Properties of crystals that contain oxygen: mean nearest-neighbour distance and density

The following entries cover 9 crystals that contain oxygen. Their mean nearest-neighbour distance and density are calculated values, obtained with PET-OMat-S in UPET 0.3.1.

```
crystal       structure  mean nearest-neighbour distance (Å)  density (g/cm³)
BPO4                I-4                               1.4852              2.7
Ca4Mn2Al2O11     P4/mmm                               1.9945              3.9
MnFeH2O4         Pmc2_1                               1.4058              4.1
Na6VWO8              P2                               2.0688              4.3
MnZnO2           Pmc2_1                               2.0249              4.8
NbFeO4             Cmmm                               2.0127              5.1
Sc2GaInO6            R3                               2.0385              5.2
MnGa2O4          spinel                               2.0390              5.4
NdO           rock salt                               2.5228              8.3
```

In this table the largest mean nearest-neighbour distance belongs to NdO (2.5228 Å) and the smallest to MnFeH2O4 (1.4058 Å). Crystals with a higher density tend to have a larger mean nearest-neighbour distance as well, although the relation is not strict. One exception is NbFeO4: its density of 5.1 g/cm³ is higher than the 4.3 g/cm³ of Na6VWO8, but its mean nearest-neighbour distance, 2.0127 Å, is smaller than that of Na6VWO8, 2.0688 Å.